### Calculated effective hole mass, band gap, bulk modulus and shear modulus of crystals of space group Immm that contain nitrogen

The table lists the effective hole mass, band gap, bulk modulus and shear modulus of 6 crystals of space group Immm that contain nitrogen, calculated with PBEsol in the unnamed plane-wave code. Band gaps calculated with PBEsol are usually smaller than measured ones.

| crystal | hole mass (mₑ) | band gap (eV) | bulk modulus (GPa) | shear modulus (GPa) |
|---|---|---|---|---|
| AlIn2N3 | 0.53 | 0.91 | 198 | 119 |
| Sc4InN5 | 0.47 | 0.53 | 206 | 142 |
| Y2AlN3 | 0.42 | 0.56 | 180 | 101 |
| Sc4GaN5 | 0.41 | 0.33 | 213 | 144 |
| Sc2AlN3 | 0.40 | 0.40 | 222 | 160 |
| Sc3Al2N5 | 0.40 | 0.52 | 227 | 162 |

The largest band gap belongs to AlIn2N3 (0.91 eV) and the smallest to Sc4GaN5 (0.33 eV). The band gap and the effective hole mass tend to rise together. Sc3Al2N5 and Sc4GaN5 go against this: Sc3Al2N5 has the larger band gap (0.52 eV against 0.33 eV), yet its effective hole mass is smaller (0.40 mₑ against 0.41 mₑ).